Distance to the site's neighbours and change in volume per atom calculated for point defects in crystals that contain titanium

The table contains 13 point defects in crystals that contain titanium together with their distance to the site's neighbours and change in volume per atom, which were calculated with PET-OMat-S+D3(BJ) in UPET.

| crystal | crystal structure | defect | mean distance to neighbours (Å) | change in volume (%) |
|---|---|---|---|---|
| BaSrHfTiO6 | F-43m | F-doped, cell of 40 atoms | 2.14 | 0.44 |
| ZrTiSeS3 | P3m1 | Cl-doped, cell of 24 atoms | 2.57 | -0.30 |
| ZrTiO4 | I-4m2 | Sc-doped, −1% biaxial strain in the (001) plane, cell of 30 atoms | 2.08 | 1.48 |
| BaTiO3 | R3m | Sb-doped, cell of 35 atoms | 2.02 | -0.11 |
| ZrTiS4 | P-3m1 | 12.5% P | 2.51 | -1.39 |
| TiPtGe | half-Heusler | Co-doped, cell of 24 atoms | 2.45 | -2.02 |
| HfTiO4 | P-42_1m | V-doped, cell of 24 atoms | 1.97 | -0.38 |
| TiSnSeS3 | P3m1 | 16.7% Bi | 3.06 | 4.19 |
| HfTiCl8 | P2 | Zr-doped, cell of 40 atoms | 2.50 | 1.36 |
| Sr2Ti3O8 | C2/m | In-doped, cell of 26 atoms | 2.20 | 3.49 |
| KLaTi2O6 | P4/mmm | 25% Sb | 2.00 | 3.31 |
| Sr2ZrTiO6 | I4/m | 10% La | 2.80 | -0.09 |
| SrTiO3 | cubic perovskite | Ni-doped, cell of 40 atoms | 1.97 | -0.39 |

Across the table, the change in volume per atom did not follow the distance to the site's neighbours in any clear way. With a distance to the site's neighbours of 2.00 Å, KLaTi2O6 with 25% Sb was almost level with Ni-doped SrTiO3, which had 1.97 Å. The change in volume per atom of the two, however, was 3.31 % and -0.39 %, a clear difference.